### Selenium-doped crystals: distance to the site's neighbours and substitution energy

Using the unnamed code and LDA, the distance to the site's neighbours and substitution energy were calculated for 9 selenium-doped crystals. The results are tabulated below.

| crystal | crystal structure | defect | mean distance to neighbours (Å) | substitution energy (eV) |
|---|---|---|---|---|
| Ru2PS2Br | P2_1 | Se-doped, cell of 24 atoms | 2.4367 | 0.003 |
| Hg2AsI | R3m | Se-doped, cell of 28 atoms | 2.6945 | 0.136 |
| BaPtP | P2_13 | Se-doped, cell of 48 atoms | 2.5278 | 0.176 |
| MgSnTeS | R3m | Se-doped, cell of 52 atoms | 2.7241 | 0.296 |
| Cs2Nb2I3Br3 | Amm2 | Se-doped, cell of 30 atoms | 2.5871 | 0.472 |
| SrCuSO | Pm | Se-doped, cell of 32 atoms | 2.2457 | 0.483 |
| Sr2Cu3Cl2O4 | I4/mmm | Se-doped, cell of 33 atoms | 2.9177 | 2.503 |
| InAs | zinc blende | Se-doped, cell of 32 atoms | 2.6446 | 2.565 |
| Nb2VWO8 | P2/m | Se-doped, cell of 24 atoms | 2.4051 | 6.153 |

The substitution energy and the distance to the site's neighbours appear to be unrelated for the crystals considered here. Of all entries, Se-doped Sr2Cu3Cl2O4 shows the largest distance to the site's neighbours (2.9177 Å). At the other end stands Se-doped SrCuSO, with 2.2457 Å. The defect energies are for neutral defects, with atoms exchanged with the pure elements.